**Table of gap between filled and empty levels, outward shift of the neighbours and defect formation energy for point defects in crystals that contain bromine**

Calculations with r2SCAN in VASP 6.6.1 gave the gap between filled and empty levels, outward shift of the neighbours and defect formation energy of the 11 point defects in crystals that contain bromine shown below.

\begin{tabular}{lrrrrr}
\hline
crystal & crystal structure & defect & gap between filled and empty levels (eV) & mean outward shift of neighbours (Å) & defect formation energy (eV) \\
\hline
Sr3AsBr3 & Pm-3m & Br-on-As antisite, cell of 28 atoms & 0.00 & 0.159 & 1.4 \\
KBr & CsCl type & K vacancy, cell of 31 atoms & 0.00 & 0.109 & 4.5 \\
K4Br2O & I4/mmm & O vacancy, cell of 34 atoms & 0.31 & 0.193 & 5.0 \\
K2BrCl & P4/mmm & Cl vacancy, cell of 31 atoms & 0.51 & 0.057 & 4.9 \\
Ca2BrN & R-3m & Ca vacancy, cell of 27 atoms & 0.54 & 0.223 & 5.0 \\
PbHBrO & Pnma & Pb vacancy, cell of 31 atoms & 0.56 & 0.247 & 4.9 \\
Rb2TeBr6 & Fm-3m & Br vacancy, cell of 35 atoms & 0.81 & -0.290 & 1.7 \\
LiBr & wurtzite & Br vacancy, cell of 35 atoms & 1.02 & -0.156 & 1.0 \\
ZnH8Br2N4 & C2/m & N-on-Br antisite, cell of 30 atoms & 2.00 & 0.307 & 5.8 \\
Na6BrClO2 & Fm-3m & Br-on-Cl antisite, cell of 40 atoms & 2.66 & 0.022 & 0.2 \\
Cs2BrCl & P4/mmm & Cl-on-Br antisite, cell of 32 atoms & 5.42 & -0.044 & -0.2 \\
\hline
\end{tabular}

Where the outward shift of the neighbours is larger, the defect formation energy is mostly higher too. Compare the Br-on-Cl antisite in Na6BrClO2 and the Br vacancy in Rb2TeBr6. The outward shift of the neighbours is larger for the Br-on-Cl antisite in Na6BrClO2 (0.022 Å) than for the Br vacancy in Rb2TeBr6 (-0.290 Å), while the defect formation energy is lower for the Br-on-Cl antisite in Na6BrClO2 (0.2 eV) than for the Br vacancy in Rb2TeBr6 (1.7 eV). At the two ends of the range in outward shift of the neighbours stand the N-on-Br antisite in ZnH8Br2N4, with 0.307 Å, and the Br vacancy in Rb2TeBr6, with -0.290 Å.

All defects are taken as neutral, and their energies are for atoms exchanged with the pure elements.